Calculations with optB88-vdW in CP2K gave the mean nearest-neighbour distance and minimum direct gap of the 8 crystals of space group C2/m that contain oxygen shown below. Mean atomic masses are taken from the formulas, not from the calculations.

```
crystal	mean nearest-neighbour distance (Å)	mean atomic mass (u)	minimum direct gap (eV)
Sc2Ge2O7	1.82	31.56	4.3
Sr2HfSnO6	2.16	56.84	3.9
HfSi3O8	1.82	32.56	3.5
Si3GeO8	1.79	23.74	3.5
Si3SnO8	1.82	27.58	3.0
LaCO	2.03	55.64	3.0
MoPb2O5	2.00	73.79	3.0
LiCuO2	1.93	25.62	1.0
```

No crystal in the table exceeds the minimum direct gap of Sc2Ge2O7, which is 4.3 eV. None falls below that of LiCuO2, which is 1.0 eV. Within this set, the minimum direct gap does not follow the mean nearest-neighbour distance in any recognizable way.